Below are calculated values of the minimum direct gap and mean nearest-neighbour distance for 12 crystals that contain scandium. The method is LAK, and the program is VASP 6.6.1.

| crystal | minimum direct gap (eV) | mean nearest-neighbour distance (Å) |
|---|---|---|
| ScTaO4 (P2_1) | 3.8 | 2.02 |
| Sc2BN3 (P3m1) | 2.2 | 1.84 |
| ScGaO3 (R3m) | 2.7 | 2.05 |
| ScGa2N3 (Immm) | 2.4 | 2.12 |
| Sc2GaN3 (C2/m) | 1.7 | 2.19 |
| YScAl2O6 (P-3m1) | 5.2 | 1.93 |
| ScAl2InO6 (P-3m1) | 4.0 | 1.93 |
| YScGaN3 (P3m1) | 2.4 | 2.27 |
| Sc2InB2N5 (R-3m) | 1.5 | 2.09 |
| Ba2ScTaO6 (Fm-3m) | 3.8 | 2.21 |
| Ba3Sc2O5F2 (I4/mmm) | 4.4 | 2.31 |
| ScTaPb2O6 (Amm2) | 3.6 | 2.05 |

At the top of the range in mean nearest-neighbour distance stands Ba3Sc2O5F2, with 2.31 Å. At the bottom stands Sc2BN3, with 1.84 Å. Knowing the minimum direct gap of a crystal here says little about its mean nearest-neighbour distance.